Point defects in crystals that contain silicon and their defect formation energy, outward shift of the neighbours and maximum gap near the Fermi level

We calculated defect formation energy, outward shift of the neighbours and maximum gap near the Fermi level for 9 point defects in crystals that contain silicon with PBEsol, using GPAW 26.7.0, and put the results in the table below.

```
crystal     crystal structure                                             defect  defect formation energy (eV)  mean outward shift of neighbours (Å)  max. gap near the Fermi level (eV)
Si3GeO8                    C2          O vacancy (site 1 of 4), cell of 23 atoms                           4.9                                -0.291                                 4.4
SiGeO4                 C222_1          O vacancy (site 1 of 2), cell of 23 atoms                           3.8                                -0.281                                 4.3
SiGe2SnO8                  C2                Si-on-Ge antisite, cell of 24 atoms                          -3.4                                -0.125                                 3.0
Si3Ge3N8                 R-3m                Si-on-Ge antisite, cell of 28 atoms                          -2.4                                -0.062                                 1.7
SiGe                     Imm2  Si-on-Ge antisite (site 5 of 5), cell of 30 atoms                           0.0                                -0.038                                 0.4
SiC                    P6_3mc          C vacancy (site 1 of 3), cell of 47 atoms                           3.4                                 0.032                                 0.8
Si2GeN4                    Cc         Si vacancy (site 1 of 2), cell of 27 atoms                          10.7                                 0.083                                 2.5
Si2Ge3SnN8                 C2         Ge vacancy (site 1 of 2), cell of 27 atoms                           8.4                                 0.118                                 1.1
Si4SnC5                  P3m1   Si-on-C antisite (site 2 of 5), cell of 40 atoms                           3.4                                 0.225                                 0.2
```

Crystals with a larger maximum gap near the Fermi level mostly have a smaller outward shift of the neighbours. The Si vacancy in Si2GeN4 and the Si-on-Ge antisite in SiGe don't follow the trend. The maximum gap near the Fermi level of the Si vacancy in Si2GeN4 is 2.5 eV, that of the Si-on-Ge antisite in SiGe 0.4 eV, yet the Si vacancy in Si2GeN4 has the larger outward shift of the neighbours: 0.083 Å against -0.038 Å. The largest outward shift of the neighbours in the table belongs to the Si-on-C antisite in Si4SnC5, at 0.225 Å, and the smallest to the O vacancy in Si3GeO8, at -0.291 Å.